## Table of formation energy and volume per atom for crystals that contain germanium

This table contains calculated values of formation energy and volume per atom for 6 crystals that contain germanium. The calculations used SevenNet-l3i5 and were carried out in SevenNet. The mean atomic mass follows from the chemical formula and is therefore not an output of the calculations.

\begin{tabular}{lrrrr}
\hline
crystal & structure & formation energy (eV/atom) & mean atomic mass (u) & volume per atom (Å³) \\
\hline
SiGe3O8 & P2/m & -1.84 & 31.2 & 9.260 \\
Mg4SiGeSn2N8 & P1 & -0.59 & 34.2 & 12.887 \\
NiPdGe2 & Pmc2\_1 & -0.39 & 77.6 & 15.079 \\
MnAlGe & P4/nmm & -0.24 & 51.5 & 14.937 \\
FeCu2GeSe4 & I-42m & -0.24 & 71.4 & 22.207 \\
Si2GeSn & Cm & 0.15 & 61.9 & 25.008 \\
\hline
\end{tabular}

Crystals with a higher formation energy mostly have a larger volume per atom as well. The tendency does not hold for MnAlGe compared with NiPdGe2. Although the formation energy of MnAlGe is higher (-0.24 eV/atom against -0.39 eV/atom), its volume per atom, 14.937 Å³, is smaller than the 15.079 Å³ of NiPdGe2. Formation energy ranges from -1.84 eV/atom for SiGe3O8 to 0.15 eV/atom for Si2GeSn.